# Formation energy and mean nearest-neighbour distance of crystals that contain molybdenum

The table lists the formation energy and mean nearest-neighbour distance of 13 crystals that contain molybdenum, calculated with r2SCAN in VASP. Some of these crystals exist only on paper, and calculations of this kind do not show which of them can be made.

| crystal | structure | formation energy (eV/atom) | mean nearest-neighbour distance (Å) |
|---|---|---|---|
| HfMo | CsCl type | 0.0443 | 2.863 |
| Nb3Mo4 | C2/m | -0.1253 | 2.749 |
| NbWMo6 | Pmmm | -0.0451 | 2.737 |
| MoAs | WC type | -0.2786 | 2.551 |
| CsAgMoS4 | F-43m | -0.6261 | 2.545 |
| TaMo2CN2 | P3m1 | -0.6244 | 2.184 |
| ZrNb3Mo2C3 | P3m1 | -0.4770 | 2.176 |
| W5Mo2N7 | P-6m2 | -0.2568 | 2.171 |
| WMo3N4 | P-3m1 | -0.4518 | 2.162 |
| HfTiNbMoO8 | P2 | -3.0080 | 1.972 |
| WMoO5 | I4mm | -1.9861 | 1.870 |
| Li3InMo2As2O14 | P-1 | -1.9684 | 1.786 |
| WMoO6 | P2_1 | -2.2110 | 1.780 |

The formation energy tends to be higher where the mean nearest-neighbour distance is larger. An exception: the mean nearest-neighbour distance of CsAgMoS4 is larger than that of W5Mo2N7 (2.545 Å against 2.171 Å), but its formation energy is lower (-0.6261 eV/atom against -0.2568 eV/atom). Range of the formation energy: from -3.0080 eV/atom for HfTiNbMoO8 to 0.0443 eV/atom for HfMo. Average formation energy of the 4 crystals that contain oxygen: -2.2934 eV/atom. Of the others: -0.3156 eV/atom.